The outward shift of the neighbours, defect formation energy and maximum shift of a host atom of point defects in crystals that contain nitrogen from calculation

The table lists the calculated outward shift of the neighbours, defect formation energy and maximum shift of a host atom of 9 point defects in crystals that contain nitrogen, obtained with PET-OMat-S in UPET.

```
crystal     crystal structure                                               defect  mean outward shift of neighbours (Å)  defect formation energy (eV)  max. shift of a host atom (Å)
Sc6AlInN8                P2/m           Sc vacancy (site 1 of 4), cell of 31 atoms                                 0.129                           9.1                          0.132
ScAl3Ga2N6                 Cm           Ga vacancy (site 1 of 2), cell of 35 atoms                                 0.172                           7.2                          0.227
HfTiN                    Cmmm  N vacancy (next to 4 Hf and 2 Ti), cell of 23 atoms                                 0.029                           4.3                          0.035
AlGa2In2N5                R3m           Ga vacancy (site 2 of 2), cell of 39 atoms                                 0.125                           4.2                          0.132
Si3Ge3N8                   R3                  Ge-on-Si antisite, cell of 28 atoms                                 0.095                           2.3                          0.101
AlFe6AsN2               I-42m   Al-on-Fe antisite (13-fold site), cell of 40 atoms                                 0.027                           0.5                          0.167
Nb2VCN2                I4/mmm                   Nb-on-V antisite, cell of 30 atoms                                 0.066                          -0.1                          0.070
WMo3N4                  P-3m1                          W vacancy, cell of 31 atoms                                 0.011                          -0.7                          0.114
AlGa2N3                  P3m1    Al-on-Ga antisite (site 1 of 4), cell of 48 atoms                                -0.051                          -1.9                          0.061
```

As a tendency, a larger outward shift of the neighbours is found together with a higher defect formation energy. Against this tendency, the N vacancy in HfTiN has a higher defect formation energy than the Ge-on-Si antisite in Si3Ge3N8 (4.3 eV and 2.3 eV) and still a smaller outward shift of the neighbours (0.029 Å and 0.095 Å). The outward shift of the neighbours ranges from -0.051 Å for the Al-on-Ga antisite in AlGa2N3 to 0.172 Å for the Ga vacancy in ScAl3Ga2N6.

The defects considered are neutral, and the pure elements serve as the reservoirs for exchanged atoms.